### Computed distance to the site's neighbours and maximum gap near the Fermi level of point defects in crystals that contain oxygen

For this part of the report, 10 point defects in crystals that contain oxygen were calculated with PBEsol in the unnamed plane-wave code, and their distance to the site's neighbours and maximum gap near the Fermi level are given in the table.

\begin{tabular}{lrrrr}
\hline
crystal & crystal structure & defect & mean distance to neighbours (Å) & max. gap near the Fermi level (eV) \\
\hline
LiNbO3 & R-3 & K-doped, cell of 40 atoms & 2.47 & 3.96 \\
Al4Bi2O9 & Pbam & S-doped, cell of 30 atoms & 2.32 & 2.36 \\
GeO2 & P4\_2/mnm & In-doped, cell of 24 atoms & 2.08 & 1.45 \\
Bi2O3 & P31c & Sb-doped, cell of 40 atoms & 2.01 & 1.57 \\
TiO2 & I4/m & Hf-doped, cell of 36 atoms & 1.98 & 1.70 \\
Mg3ZnO4 & Pm-3m & Al-doped, cell of 64 atoms & 1.95 & 2.07 \\
Ba2ZrTiO6 & Pmm2 & V-doped, cell of 40 atoms & 1.94 & 1.67 \\
GaInO3 & P6\_3/mmc & 25\% Al & 1.89 & 1.57 \\
Hf2SiGeO8 & I-4m2 & 12.5\% N & 1.73 & 3.18 \\
BaMg2P2O8 & R-3 & 25\% As & 1.70 & 4.51 \\
\hline
\end{tabular}

BaMg2P2O8 with 25% As came out with the largest maximum gap near the Fermi level, 4.51 eV, and In-doped GeO2 with the smallest maximum gap near the Fermi level, 1.45 eV. No clear relation between distance to the site's neighbours and maximum gap near the Fermi level could be seen in this table.